Listed in this table are 9 crystals of space group P6_3/mcm, together with their minimum optical phonon frequency and Young's modulus. All values were calculated with PET-OMat-S using UPET.

```json
[
  {"crystal": "Zr3C2N", "min. optical phonon at Γ (cm⁻¹)": 191.0, "Young's modulus (GPa)": 365.3},
  {"crystal": "Nb5C6", "min. optical phonon at Γ (cm⁻¹)": 118.0, "Young's modulus (GPa)": 316.3},
  {"crystal": "Zr3W2Si3", "min. optical phonon at Γ (cm⁻¹)": 77.7, "Young's modulus (GPa)": 225.5},
  {"crystal": "Hf3Ti2Ge3", "min. optical phonon at Γ (cm⁻¹)": 74.3, "Young's modulus (GPa)": 193.0},
  {"crystal": "Zr3Ti2Ge3", "min. optical phonon at Γ (cm⁻¹)": 86.2, "Young's modulus (GPa)": 181.7},
  {"crystal": "Ti2V3Ge3", "min. optical phonon at Γ (cm⁻¹)": 64.8, "Young's modulus (GPa)": 175.2},
  {"crystal": "W5Ge3", "min. optical phonon at Γ (cm⁻¹)": 45.8, "Young's modulus (GPa)": 162.5},
  {"crystal": "Ta5P6", "min. optical phonon at Γ (cm⁻¹)": -34.1, "Young's modulus (GPa)": 153.6},
  {"crystal": "Th5Sn3", "min. optical phonon at Γ (cm⁻¹)": 37.2, "Young's modulus (GPa)": 82.3}
]
```

Crystals with a higher Young's modulus tend, on the whole, to have a higher minimum optical phonon frequency as well. An exception is found in Zr3W2Si3 and Zr3Ti2Ge3. The Young's modulus of Zr3W2Si3 is higher (225.5 GPa against 181.7 GPa), but its minimum optical phonon frequency, at 77.7 cm⁻¹, is lower than that of Zr3Ti2Ge3, at 86.2 cm⁻¹.

A negative number among the tabulated phonon frequencies represents an imaginary frequency. It follows that the structure, in the form examined, is not a stable one.